Calculated volume per atom and elastic constant C44 of crystals of space group R3m

For 12 crystals of space group R3m we calculated the volume per atom and elastic constant C44 with MACE-MPA-0+D3(BJ), using MACE, and collected the results in the table below.

```
crystal      volume per atom (Å³)  C44 (GPa)
Bi2Sb2Te5Se                 31.83         26
AgBiSbI                     31.23          4
AlGa2In2Sb5                 31.06         18
MgZn3CdTe5                  30.78         13
In4TeSe2S                   30.38          7
InSe                        30.19          9
BaYbPCl                     29.42         33
AgBiAsI                     27.77          8
KNbSe3                      26.60          0
AgBiPI                      26.10         10
LiBrO3                      16.58          5
Si4SnC5                     11.41        102
```

Sorting by volume per atom does not put the crystals in any recognisable order of elastic constant C44. The elastic constant C44 decreases steadily as one element moves down its group of the periodic table: AgBiPI 10 GPa, AgBiAsI 8 GPa, AgBiSbI 4 GPa. Of the crystals listed, Si4SnC5 has the highest elastic constant C44 (102 GPa) and KNbSe3 the lowest (0 GPa).